### Calculated bulk modulus, elastic constant C33 and elastic constant C13 of crystals that contain antimony

The bulk modulus, elastic constant C33 and elastic constant C13 of 6 crystals that contain antimony appear in the table that follows. They come from calculations with PBE+D3(BJ), carried out in Quantum ESPRESSO 7.5.

| crystal | bulk modulus (GPa) | C33 (GPa) | C13 (GPa) |
|---|---|---|---|
| In2SbI (P6_3mc) | 16.9 | 24 | 8.29 |
| BiSbTe2Se (R3m) | 40.4 | 51 | 27.65 |
| InSbI3Cl3 (P3) | 11.4 | 15 | 3.60 |
| Sb2TeSeS (R3m) | 42.2 | 50 | 26.86 |
| Sb2Te2ICl (P3m1) | 24.7 | 31 | 14.51 |
| Sb2Se3 (R-3m) | 41.8 | 49 | 26.02 |

The bulk modulus is highest for Sb2TeSeS (42.2 GPa) and lowest for InSbI3Cl3 (11.4 GPa). The bulk modulus and the elastic constant C33 broadly rise together: the crystals with a higher bulk modulus are, for the most part, those with a higher elastic constant C33. Compare Sb2TeSeS with BiSbTe2Se: Sb2TeSeS has the higher bulk modulus, 42.2 GPa as against 40.4 GPa, and yet its elastic constant C33 (50 GPa) is lower than that of BiSbTe2Se (51 GPa). If we group together the 3 crystals that contain selenium, their bulk moduli average 41.5 GPa. The other crystals average 17.7 GPa.